**Calculated maximum atomic spin moment and density of states near the Fermi level of point defects in crystals that contain nickel**

The table below gives the maximum atomic spin moment and density of states near the Fermi level of 15 point defects in crystals that contain nickel, as calculated with PBEsol in VASP 6.6.1.

```
crystal	crystal structure	defect	max. spin moment of an atom (μB)	DOS within 0.4 eV of the Fermi level (states/eV per atom)
MnNi	CsCl type	Pd-doped, cell of 32 atoms	3.46	0.8
Ni	fcc	12.5% Mn	3.18	1.3
Fe2Co3Ni2Pt	Pmmm	25% Mn	3.10	1.0
Cr2CoNiSb2	R3m	Co vacancy, cell of 23 atoms	3.02	0.8
Ni3Si	Cu3Au type	Mn-doped, cell of 32 atoms	2.77	0.6
Fe2Co3Ni3	P-4m2	16.7% Al	2.69	0.9
YNi5	P6/mmm	3.33% Fe	2.61	1.1
Fe2Ni	Immm	Al-doped, cell of 27 atoms	2.53	1.0
CoNi	P4/mmm	12.5% Fe	2.49	1.2
MnNiP	P-62m	11.1% Pt	2.47	0.6
LaNi2As2	P4/nmm	Cr-doped, cell of 30 atoms	2.38	0.5
CoNi3Pd4	R-3m	Pd-on-Co antisite, cell of 32 atoms	1.97	1.4
Al2Ni3	P4/mmm	Co-doped, cell of 40 atoms	0.99	0.7
NiPd	C2/m	8.33% Ag	0.80	1.4
NiAg2O2	R-3m	12.5% N	0.58	0.4
```

The maximum atomic spin moment is almost equal for CoNi with 12.5% Fe (2.49 μB) and MnNiP with 11.1% Pt (2.47 μB), whereas the density of states near the Fermi level differs clearly, at 1.2 states/eV per atom against 0.6 states/eV per atom. In this table, the density of states near the Fermi level does not follow the maximum atomic spin moment in any clear way.